### Computed maximum atomic spin moment and volume per atom of crystals that contain zirconium

I calculated maximum atomic spin moment and volume per atom for 6 crystals that contain zirconium with optB88-vdW, using SIESTA. The results are collected in the table below.

| crystal | max. spin moment of an atom (μB) | volume per atom (Å³) |
|---|---|---|
| Zr2FePd3 (R-3m) | 2.55 | 16.9 |
| Zr5VN6 (C2/m) | 1.73 | 11.8 |
| Sr3ZrTiRuO9 (P3m1) | 1.31 | 12.9 |
| Zr2FeNi3 (R-3m) | 1.28 | 13.9 |
| ZrVTe2S2 (P-6m2) | 0.83 | 23.1 |
| ZrTiCl6 (P-31m) | 0.53 | 24.9 |

In most cases a larger maximum atomic spin moment goes along with a smaller volume per atom. This does not hold for Zr2FePd3 and Sr3ZrTiRuO9. Although Zr2FePd3 has the larger maximum atomic spin moment (2.55 μB against 1.31 μB), its volume per atom of 16.9 Å³ is larger than that of Sr3ZrTiRuO9, 12.9 Å³. I find the largest maximum atomic spin moment for Zr2FePd3 (2.55 μB) and the smallest for ZrTiCl6 (0.53 μB).